Using SevenNet 0.13.0 with SevenNet-0, formation energy, density and mean nearest-neighbour distance were computed for 17 crystals of space group Pmm2, and these values make up the table below. The mean atomic mass is not a calculated result: it follows directly from the formula.

```
crystal      formation energy (eV/atom)  density (g/cm³)  mean nearest-neighbour distance (Å)  mean atomic mass (u)
SiGeSnPb                           0.27            5.762                                2.669                 106.7
Ni2AgAu                            0.21           11.978                                2.661                 105.6
In2NiCuAg4                         0.01            9.489                                2.818                  97.9
IrRu3                             -0.04           14.551                                2.645                 123.9
Ni3Cu3Sn2                         -0.10            9.284                                2.598                  75.5
GaInSbAs                          -0.19            5.312                                2.622                  95.3
TiNbCo2                           -0.24            7.727                                2.548                  64.7
AlInSbAs                          -0.25            4.740                                2.611                  84.6
CuAu2Pd3Sn2                       -0.29           12.318                                2.829                 126.8
NbCr2MoN4                         -0.47            7.498                                2.064                  43.6
MgZn2Te3                          -0.63            4.782                                2.704                  89.6
CaS3                              -0.81            2.647                                2.478                  34.1
Al7GaN8                           -1.33            3.570                                1.907                  23.2
KScSn2O6                          -2.02            4.910                                2.100                  41.7
Ba2LaTaO6                         -3.04            6.142                                2.157                  69.1
Ba2ScNbO6                         -3.07            5.751                                2.175                  50.9
Zr3TiO8                           -3.22            5.439                                2.014                  37.5
```

Of all entries, SiGeSnPb shows the highest formation energy (0.27 eV/atom), while Zr3TiO8 shows the lowest (-3.22 eV/atom). Formation energy and mean atomic mass tend to move together here, a higher formation energy mostly coming with a higher mean atomic mass.

In2NiCuAg4 runs against this trend. Its formation energy is higher than that of CuAu2Pd3Sn2 (0.01 eV/atom against -0.29 eV/atom), yet its mean atomic mass is lower (97.9 u against 126.8 u). Turning to TiNbCo2 and MgZn2Te3, we meet another exception. The formation energy is higher for TiNbCo2 (-0.24 eV/atom) than for MgZn2Te3 (-0.63 eV/atom), yet the mean atomic mass of TiNbCo2 is lower, at 64.7 u compared with 89.6 u for MgZn2Te3. Averaged over the 4 crystals that contain oxygen, the formation energy comes to -2.84 eV/atom, compared with -0.30 eV/atom for the rest.